Results for gold-doped crystals: distance to the site's neighbours, change in volume per atom and substitution energy

Using UPET at the PET-OMAD-S level, we calculated the distance to the site's neighbours, change in volume per atom and substitution energy of 8 gold-doped crystals. The table summarizes the results.

```
crystal  crystal structure                                                               defect  mean distance to neighbours (Å)  change in volume (%)  substitution energy (eV)
InCuSe2              I-42d                                           Au-doped, cell of 32 atoms                            2.560                 1.503                      0.70
ZnS                    R3m                                           Au-doped, cell of 30 atoms                            2.420                 0.916                      2.53
In2Pt         antifluorite                                           Au-doped, cell of 24 atoms                            2.819                 0.769                      0.61
TiPt3             P6_3/mmc                                           Au-doped, cell of 32 atoms                            2.776                 0.438                      0.86
Ag                     fcc                                           Au-doped, cell of 27 atoms                            2.867                 0.047                     -0.15
Mg2AgPd               Cmmm  Au-doped, +1.2% biaxial strain in the (110) plane, cell of 32 atoms                            3.038                -0.170                     -0.74
Ti2Ag               I4/mmm                                           Au-doped, cell of 27 atoms                            2.883                -0.175                     -0.91
CdP2                Pna2_1                                           Au-doped, cell of 24 atoms                            2.429                -1.701                      0.19
```

A higher substitution energy mostly goes with a smaller distance to the site's neighbours. Au-doped TiPt3 departs from this trend: its substitution energy of 0.86 eV exceeds the 0.19 eV of Au-doped CdP2, yet its distance to the site's neighbours of 2.776 Å is larger than the 2.429 Å of Au-doped CdP2. The defects considered carry no charge. Their energies are given for atoms exchanged with the pure elements.